The table lists 9 films with (11-20) faces. For each one it gives the ionisation energy and minimum direct gap. All values were calculated with r2SCAN+D3(BJ) in the unnamed plane-wave code. The atom positions and cell shapes come from an earlier relaxation with r2SCAN.

```
crystal	crystal structure	film	ionisation energy (eV)	minimum direct gap (eV)
ScGa3C3(11-20)	P-6m2	8.6 Å	4.0	0.6
In3AsP2(11-20)	P3m1	6.4 Å	5.3	1.1
In5P3N2(11-20)	R3m	7.8 Å	5.4	0.9
ZnCdTe2(11-20)	P3m1	13.3 Å	5.5	1.9
Zn5Te4Se(11-20)	R3m	8.5 Å	5.5	2.2
ZnCdSeS(11-20)	R3m	10.0 Å	6.0	2.0
Zn2Cd3Se2S3(11-20)	R3m	8.1 Å	6.1	2.1
LuGaO3(11-20)	R3c	10.8 Å	6.9	3.4
CdSnO3(11-20)	R-3	11.0 Å	7.0	1.6
```

In most cases, the crystal with the larger minimum direct gap also has the higher ionisation energy. Zn5Te4Se(11-20) and CdSnO3(11-20) go against the trend. The minimum direct gap is 2.2 eV for Zn5Te4Se(11-20) and 1.6 eV for CdSnO3(11-20). But the ionisation energy is 5.5 eV for Zn5Te4Se(11-20) and 7.0 eV for CdSnO3(11-20), so it is lower for Zn5Te4Se(11-20). The ionisation energy ranges from 4.0 eV for ScGa3C3(11-20) up to 7.0 eV for CdSnO3(11-20).